**Screening of crystals that contain tin: effective electron mass, effective hole mass, band gap and mean nearest-neighbour distance**

The table below lists the effective electron mass, effective hole mass, band gap and mean nearest-neighbour distance of 11 crystals that contain tin, calculated with revTPSS in VASP.

| crystal | electron mass (mₑ) | hole mass (mₑ) | band gap (eV) | mean nearest-neighbour distance (Å) |
|---|---|---|---|---|
| SnPb4Te5 (I4/mmm) | 0.132 | 0.135 | 0.535 | 3.211 |
| MgCdSnO3 (Pmm2) | 0.382 | 1.341 | 0.564 | 2.028 |
| Sn3As4 (P-43m) | 0.189 | 0.366 | 0.573 | 2.655 |
| BaAl2SnO6 (I-42m) | 0.231 | 0.983 | 0.749 | 2.027 |
| KScSn2O6 (Amm2) | 0.220 | 1.599 | 1.266 | 2.117 |
| SrCaSn2O6 (Fm-3m) | 0.205 | 0.983 | 1.617 | 2.199 |
| SnSiO4 (Pmmm) | 0.243 | 1.653 | 1.657 | 1.886 |
| HfSiSn2O8 (Cmmm) | 0.278 | 1.790 | 2.161 | 1.922 |
| La2Sn2O7 (Fd-3m) | 0.331 | 1.037 | 2.897 | 2.157 |
| HfSnO4 (I4_1/a) | 0.357 | 1.932 | 3.096 | 2.021 |
| TiGe4SnO12 (C2) | 0.493 | 2.394 | 3.250 | 1.777 |

A positive relation between band gap and effective hole mass is apparent. Crystals whose band gap is larger generally have a larger effective hole mass, though not in every case. One departure from the trend concerns SrCaSn2O6 and MgCdSnO3. With 1.617 eV against 0.564 eV, SrCaSn2O6 has the larger band gap, but its effective hole mass (0.983 mₑ) is smaller than that of MgCdSnO3 (1.341 mₑ). The comparison of La2Sn2O7 with KScSn2O6 gives a further exception. With 2.897 eV, the band gap of La2Sn2O7 is larger than the 1.266 eV of KScSn2O6, whereas the effective hole mass of La2Sn2O7, at 1.037 mₑ, is smaller than that of KScSn2O6, at 1.599 mₑ.